Elastic constant C12 and mean nearest-neighbour distance for a set of crystals of space group P-3m1

This entry covers 12 crystals of space group P-3m1. Their elastic constant C12 and mean nearest-neighbour distance were calculated with MACE-MPA-0, using MACE.

| crystal | C12 (GPa) | mean nearest-neighbour distance (Å) |
|---|---|---|
| YbLuAl2O6 | 113.53 | 1.94 |
| Ti5NbN6 | 142.27 | 2.12 |
| YScTi2O6 | 169.48 | 2.04 |
| Co2Cu | 129.14 | 2.48 |
| GdSc2InO6 | 151.76 | 2.20 |
| Pb3SeS2 | 27.55 | 3.03 |
| WMo2N3 | 324.78 | 2.17 |
| TiAl3Pt2 | 108.78 | 2.68 |
| MgZn2P2 | 65.80 | 2.51 |
| Ti2NbAl3 | 123.52 | 2.68 |
| Ba2SrZr3O9 | 91.72 | 2.29 |
| Ba2MnSiS6 | 36.70 | 2.54 |

- In this table, the mean nearest-neighbour distance tends to be smaller where the elastic constant C12 is higher.
- GdSc2InO6 has a higher elastic constant C12 than YbLuAl2O6, at 151.76 GPa against 113.53 GPa. Yet its mean nearest-neighbour distance is larger, at 2.20 Å against 1.94 Å.
- The elastic constant C12 ranges from 27.55 GPa for Pb3SeS2 to 324.78 GPa for WMo2N3.